For 13 crystals that contain silicon, Poisson's ratio, band gap and Young's modulus were calculated with PBE in VASP 6.6.1, and the table gives the results.

```
crystal,Poisson's ratio,band gap (eV),Young's modulus (GPa)
CrSi2 (I4/mmm),0.1613,0.000,397
TaNiSi (half-Heusler),0.3306,0.000,190
TiNbSi2 (P4/mmm),0.3531,0.000,117
HfVSi2 (Pmmm),0.3210,0.000,150
SiC (rock salt),0.1826,0.000,470
PtSi (wurtzite),0.4536,0.000,28
TaNi2Si (P4mm),0.4057,0.000,111
ZrMoSi2 (R-3m),0.3609,0.000,117
HfSiGeSnO8 (P2),0.3029,2.343,248
Na2AlInSi4O12 (C2),0.2586,4.209,153
Hf3SiO8 (P-43m),0.3305,4.245,240
MgSiO3 (R32),0.2509,4.810,303
K2SiF6 (Fm-3m),0.2984,7.198,24
```

- The Poisson's ratio is highest for PtSi and lowest for CrSi2.
- Broadly, Poisson's ratio falls as Young's modulus rises.
- TaNiSi and K2SiF6 go against this tendency. The Young's modulus of TaNiSi is 190 GPa and that of K2SiF6 is 24 GPa, but the Poisson's ratio of TaNiSi, 0.3306, is higher than that of K2SiF6, 0.2984.

Calculated band gaps at the PBE level are usually smaller than measurements.